## Table of maximum shift of a host atom, outward shift of the neighbours and defect formation energy for silicon vacancies in crystals that contain nitrogen

Maximum shift of a host atom, outward shift of the neighbours and defect formation energy were calculated for 9 silicon vacancies in crystals that contain nitrogen with SevenNet-0 in SevenNet 0.13.0 and are collected below.

| crystal | crystal structure | defect | max. shift of a host atom (Å) | mean outward shift of neighbours (Å) | defect formation energy (eV) |
|---|---|---|---|---|---|
| Si3Ge3N8 | R-3m | Si vacancy (6-fold site), cell of 27 atoms | 0.11 | 0.11 | 10.34 |
| Si5GeN8 | Pm | Si vacancy (site 3 of 5), cell of 27 atoms | 0.35 | 0.18 | 10.90 |
| HfSi4GeN8 | I-4 | Si vacancy, cell of 27 atoms | 0.64 | 0.19 | 9.71 |
| Si2GeSn3N8 | Pm | Si vacancy (site 2 of 2), cell of 27 atoms | 0.48 | 0.21 | 10.16 |
| Si2N2O | Cmc2_1 | Si vacancy, cell of 29 atoms | 0.32 | 0.13 | 12.65 |
| Si3Ge2SnN8 | Pm | Si vacancy (site 1 of 3), cell of 27 atoms | 0.91 | 0.43 | 9.17 |
| Si2GeN4 | P2_1/m | Si vacancy (site 2 of 2), cell of 27 atoms | 0.32 | 0.16 | 11.02 |
| SiGeN2O | P2_1 | Si vacancy, cell of 29 atoms | 0.43 | −0.03 | 12.25 |
| MgSiN2 | Pna2_1 | Si vacancy, cell of 31 atoms | 0.27 | 0.18 | 10.72 |

- Range of outward shift of the neighbours: from −0.03 Å for the Si vacancy in SiGeN2O to 0.43 Å for the Si vacancy in Si3Ge2SnN8.
- In most rows a higher defect formation energy goes with a smaller outward shift of the neighbours.
- Counterexample: defect formation energy of the Si vacancy in Si5GeN8 is higher than that of the Si vacancy in Si3Ge3N8 (10.90 eV, 10.34 eV), yet the outward shift of the neighbours of the Si vacancy in Si5GeN8 is larger (0.18 Å, 0.11 Å).

Defect energies: neutral defects, atoms exchanged with the pure elements.